**Worked example: volume per atom and density of crystals of three elements**

In the table that follows, each of 8 crystals of three elements is listed with its volume per atom and density, as calculated in VASP with PBE.

| crystal | structure | volume per atom (Å³) | density (g/cm³) |
|---|---|---|---|
| GaNi6Bi | Pmm2 | 12.8 | 10.244 |
| TiMoSi2 | Pmc2_1 | 14.5 | 5.724 |
| ZrHf3Si8 | Amm2 | 16.5 | 7.147 |
| ScGaP2 | P4/mmm | 18.5 | 3.969 |
| Y2ZnPt | P4/mmm | 22.2 | 8.209 |
| Na2ICl | P4/mmm | 29.4 | 2.944 |
| Cu2HgI4 | I-42m | 35.0 | 5.669 |
| CaSc2Sn2 | P4mm | 35.5 | 3.439 |

Of all the crystals in the table, GaNi6Bi has the highest density, 10.244 g/cm³, and Na2ICl the lowest, 2.944 g/cm³. If we order the crystals by volume per atom, the density mostly decreases along the list, so a larger volume per atom tends to come with a lower density. Y2ZnPt and TiMoSi2 go against this tendency. Y2ZnPt has the larger volume per atom (22.2 Å³ against 14.5 Å³), yet its density is higher: 8.209 g/cm³ against 5.724 g/cm³. Why is Y2ZnPt denser than TiMoSi2 when its atoms have more room? The answer is the mass of those atoms. With a mean atomic mass of 110 u, against 50 u for TiMoSi2, the numerator in mean atomic mass over volume per atom grows by more than the denominator, and the density of Y2ZnPt comes out higher.